The table below gives the calculated formation energy and mean nearest-neighbour distance of 11 crystals of three elements, obtained with r2SCAN in VASP. The mean atomic mass follows from the formula alone and needs no calculation.

\begin{tabular}{lrrr}
\hline
crystal & formation energy (eV/atom) & mean nearest-neighbour distance (Å) & mean atomic mass (u) \\
\hline
HgPb4Te5 (C2/m) & -0.396 & 3.1586 & 167 \\
NaNiF3 (cubic perovskite) & -2.530 & 2.1230 & 28 \\
PdPtSi (Amm2) & -0.672 & 2.4467 & 110 \\
Ti4VN5 (R-3m) & -1.819 & 2.1012 & 31 \\
Mo3AsP2 (R32) & -0.542 & 2.4710 & 71 \\
ZnAgP (half-Heusler) & 0.007 & 2.5815 & 68 \\
Al2PN (R3m) & -0.831 & 2.0251 & 25 \\
HfTa5N6 (P-6m2) & -1.362 & 2.2085 & 97 \\
ZrHf3N4 (C2/m) & -1.994 & 2.2471 & 85 \\
Hf3Co2Si3 (Cmcm) & -0.828 & 2.4310 & 92 \\
NbFeBi (half-Heusler) & 0.155 & 2.6181 & 119 \\
\hline
\end{tabular}

HgPb4Te5 has the largest mean nearest-neighbour distance in the table (3.1586 Å), and Al2PN the smallest mean nearest-neighbour distance (2.0251 Å). On the whole, the formation energy is higher where the mean nearest-neighbour distance is larger. One exception is ZrHf3N4, whose mean nearest-neighbour distance of 2.2471 Å is larger than the 2.0251 Å of Al2PN, whilst its formation energy, −1.994 eV/atom, is lower than −0.831 eV/atom.